Formation energy and mean nearest-neighbour distance of crystals that contain germanium

Below are calculated values of the formation energy and mean nearest-neighbour distance for 11 crystals that contain germanium. The method throughout was r2SCAN, run in VASP.

| crystal | structure | formation energy (eV/atom) | mean nearest-neighbour distance (Å) |
|---|---|---|---|
| WGeO4 | P2/c | −1.87 | 1.860 |
| Zr4GeAs7 | Pm | −0.95 | 2.729 |
| TiCu4GeS6 | Cm | −0.66 | 2.256 |
| Ni2SiGe | P2_1/m | −0.37 | 2.292 |
| Zn2GeSnAs4 | Aem2 | −0.22 | 2.450 |
| ZrCo6Ge6 | P6/mmm | −0.21 | 2.428 |
| WSiGe | P3_212 | 0.03 | 2.607 |
| Si6GeSnC6 | R3m | 0.10 | 1.925 |
| Si6Ge3Sn2C | Cm | 0.27 | 2.284 |
| Ge3Sn2Pb2C | R3m | 0.49 | 2.515 |
| GeSnN2 | R-3m | 0.57 | 2.299 |

Sorting by formation energy does not bring the mean nearest-neighbour distance into any recognisable order here. For mean nearest-neighbour distance, the extremes are Zr4GeAs7 at 2.729 Å and WGeO4 at 1.860 Å, the former being the largest and the latter the smallest in the set.